Distance to the site's neighbours and change in volume per atom of point defects in crystals that contain selenium

Each row gives the calculated distance to the site's neighbours and change in volume per atom of one of 9 point defects in crystals that contain selenium (PBE, VASP 6.6.1).

```
crystal     crystal structure                      defect  mean distance to neighbours (Å)  change in volume (%)
NbTl3Se4                I-43m  Ta-doped, cell of 32 atoms                            2.418                  0.25
ZnCdSe2                  P3m1  Al-doped, cell of 32 atoms                            2.496                  1.47
CaCdSeS                  Pmm2                      25% Ga                            2.518                 -1.13
CdHgSeS                   R3m                      25% As                            2.614                 -0.38
Cd3Te2Se                 Imm2  As-doped, cell of 30 atoms                            2.621                 -0.32
Mg2Zn4SeS5               P3m1  Cl-doped, cell of 36 atoms                            2.669                  2.18
Cd2Pb2Se3S                 Pm                    12.5% Ga                            2.818                 -0.57
Ca2TeSe                  R-3m  As-doped, cell of 28 atoms                            3.010                  0.10
SnPbSeS                  Pmm2  Bi-doped, cell of 32 atoms                            3.146                  1.88
```

At the extremes of change in volume per atom stand Cl-doped Mg2Zn4SeS5 with 2.18 % and CaCdSeS with 25% Ga with -1.13 %. In this table, change in volume per atom and distance to the site's neighbours show no clear relation. Mean change in volume per atom: -0.19 % for the 5 crystals that contain cadmium, 1.10 % for the rest.